Listed below are the maximum gap near the Fermi level and defect formation energy of 8 hydrogen interstitials in crystals that contain nitrogen, as obtained from calculations at the PBE level with GPAW 26.7.0.

| crystal | crystal structure | defect | max. gap near the Fermi level (eV) | defect formation energy (eV) |
|---|---|---|---|---|
| Ge3Sn3N8 | P-6 | H interstitial, cell of 29 atoms | 0.5 | 2.3 |
| InAlN2 | Pmn2_1 | H interstitial, cell of 33 atoms | 1.0 | 1.5 |
| Ge3N4 | I-43d | H interstitial, cell of 29 atoms | 1.5 | 1.4 |
| AlN | wurtzite | H interstitial, cell of 37 atoms | 2.2 | 2.8 |
| Si3Ge3N8 | P-6 | H interstitial, cell of 29 atoms | 2.3 | 2.6 |
| Si2GeN4 | I-42d | H interstitial, cell of 29 atoms | 2.4 | 2.3 |
| BN | wurtzite | H interstitial, +2.4% biaxial strain in the (0001) plane, cell of 49 atoms | 2.8 | 4.4 |
| Si3N4 | P31c | H interstitial, cell of 29 atoms | 4.3 | 3.9 |

The data suggest a general tendency: where the maximum gap near the Fermi level is larger, the defect formation energy is usually higher too. An exception is the H interstitial in Ge3N4. Its maximum gap near the Fermi level (1.5 eV) is larger than that of the H interstitial in Ge3Sn3N8 (0.5 eV), yet its defect formation energy, 1.4 eV, is lower than the 2.3 eV of the H interstitial in Ge3Sn3N8. A further exception concerns the H interstitial in Si2GeN4 and the H interstitial in AlN: the H interstitial in Si2GeN4 has the larger maximum gap near the Fermi level (2.4 eV against 2.2 eV), yet its defect formation energy is lower than that of the H interstitial in AlN (2.3 eV against 2.8 eV). Of the crystals in the table, 3 contain silicon. Their maximum gap near the Fermi level averages 3.0 eV, against 1.6 eV for the others. Among the crystals in the table, the H interstitial in Si3N4 has the largest maximum gap near the Fermi level, at 4.3 eV, and the H interstitial in Ge3Sn3N8 has the smallest maximum gap near the Fermi level, at 0.5 eV.

The defects are neutral, and their energies refer to atoms exchanged with the pure elements.